## Calculated minimum optical phonon frequency, maximum zone-centre phonon frequency without LO shift and formation energy for a set of crystals that contain indium

The following table summarizes calculated minimum optical phonon frequency, maximum zone-centre phonon frequency without LO shift and formation energy for 14 crystals that contain indium. The calculations employed LDA as implemented in CP2K 2026.2. The mean atomic mass is fixed by the chemical formula and therefore does not depend on the calculations.

| crystal | structure | min. optical phonon at Γ (cm⁻¹) | max. phonon at Γ, no LO shift (cm⁻¹) | formation energy (eV/atom) | mean atomic mass (u) |
|---|---|---|---|---|---|
| AlGaInSb3 | P3m1 | 34.34 | 321 | -0.13 | 96.13 |
| AlInSbP | Pmm2 | 65.00 | 373 | -0.22 | 73.63 |
| Al2GaInSb4 | P-4m2 | 41.19 | 332 | -0.15 | 90.69 |
| InAgSb2 | P-6m2 | 38.14 | 151 | 0.07 | 116.55 |
| AlInAs2 | P-4m2 | 69.41 | 353 | -0.34 | 72.91 |
| In3BSb4 | P-43m | 39.77 | 451 | 0.15 | 105.29 |
| AlIn4AsP4 | Imm2 | 47.99 | 407 | -0.28 | 68.51 |
| GaInGe2Te5 | R3m | 27.53 | 197 | -0.17 | 107.53 |
| Al2GaInN4 | P3m1 | 84.38 | 801 | -1.06 | 36.82 |
| InSe | P6_3/mmc | 15.66 | 232 | -0.49 | 96.90 |
| In3AsP2 | Imm2 | 57.12 | 332 | -0.21 | 80.22 |
| GaInCu2O4 | P-3m1 | 45.55 | 744 | -1.36 | 46.95 |
| In2PBr | Pmn2_1 | 30.35 | 290 | -0.39 | 85.13 |
| Y2InN3 | I4/mmm | 103.07 | 579 | -1.44 | 55.78 |

The formation energy generally follows the mean atomic mass, being higher in crystals whose mean atomic mass is higher. One departure from the trend concerns InSe and AlInSbP: the mean atomic mass of InSe is higher (96.90 u versus 73.63 u), yet its formation energy (-0.49 eV/atom) is lower than that of AlInSbP (-0.22 eV/atom).